### Computed change in volume per atom, distance to the site's neighbours and substitution energy of molybdenum-doped crystals that contain nitrogen

Listed below are 11 molybdenum-doped crystals that contain nitrogen together with their change in volume per atom, distance to the site's neighbours and substitution energy. The values come from PET-MAD-S 1.6 calculations performed in UPET.

| crystal | crystal structure | defect | change in volume (%) | mean distance to neighbours (Å) | substitution energy (eV) |
|---|---|---|---|---|---|
| Ta3CN2 | R32 | Mo-doped, cell of 24 atoms | -0.603 | 2.222 | 1.06 |
| TaN | WC type | Mo-doped, cell of 36 atoms | -0.399 | 2.237 | 1.70 |
| HfTiCN | R3m | Mo-doped, cell of 28 atoms | -1.364 | 2.241 | 2.45 |
| Sc2AgGeN4 | P-6m2 | Mo-doped, cell of 32 atoms | 0.757 | 2.003 | 2.45 |
| Hf2CN | R-3m | Mo-doped, −0.5% biaxial strain in the (0001) plane, cell of 32 atoms | -0.531 | 2.287 | 2.52 |
| ZrHfCN | R3m | Mo-doped, cell of 28 atoms | -1.086 | 2.291 | 2.64 |
| ZrHfTi2N4 | I4/mmm | Mo-doped, cell of 32 atoms | -1.195 | 2.196 | 3.07 |
| ZrHf3N4 | Pm-3m | Mo-doped, cell of 32 atoms | -1.128 | 2.252 | 3.09 |
| ZrHf2Ti2N5 | C2/m | Mo-doped, cell of 30 atoms | 0.258 | 2.249 | 3.11 |
| ZrTiN2 | R-3m | Mo-doped, cell of 28 atoms | 0.103 | 2.210 | 3.19 |
| TiN | rock salt | Mo-doped, cell of 32 atoms | 0.150 | 2.158 | 3.19 |

No clear relation between the substitution energy and the change in volume per atom is apparent in this table. Mo-doped ZrHfTi2N4 and Mo-doped ZrHf2Ti2N5 have nearly the same substitution energy (3.07 eV and 3.11 eV) but clearly different changes in volume per atom (-1.195 % and 0.258 %). For the 5 entries that contain zirconium, the substitution energy averages 3.02 eV. The corresponding mean for the other entries is 2.23 eV. Only neutral defects are treated, and the energies assume that atoms are exchanged with the pure elements.